# Crystals of three elements: calculated transverse speed of sound and Young's modulus

For 8 crystals of three elements we calculated the transverse speed of sound and Young's modulus with MACE-MPA-0, using MACE 0.3.16, and the results are collected in the table below.

```
crystal  structure  transverse speed of sound (km/s)  Young's modulus (GPa)
Mg2FeB6       C2/m                              5.79                 294.65
SiSn3O8       P2/m                              3.98                 253.52
ZnBeS2       P-4m2                              3.62                 111.17
TiVO4       P2_1/m                              3.03                  68.04
MnCoS2        R-3m                              2.64                  91.47
Ti4TeO7       Pmm2                              2.52                  70.65
Li2InCu      F-43m                              2.33                  67.06
InCu7O4       C2/m                              1.16                  23.10
```

At one end of the range sits Mg2FeB6, whose transverse speed of sound is 5.79 km/s, and at the other end sits InCu7O4, with 1.16 km/s. There is a general tendency for the Young's modulus to be higher where the transverse speed of sound is higher. TiVO4 and MnCoS2 run against this tendency. Although the transverse speed of sound of TiVO4 is higher, 3.03 km/s as against 2.64 km/s, its Young's modulus (68.04 GPa) is lower than that of MnCoS2 (91.47 GPa).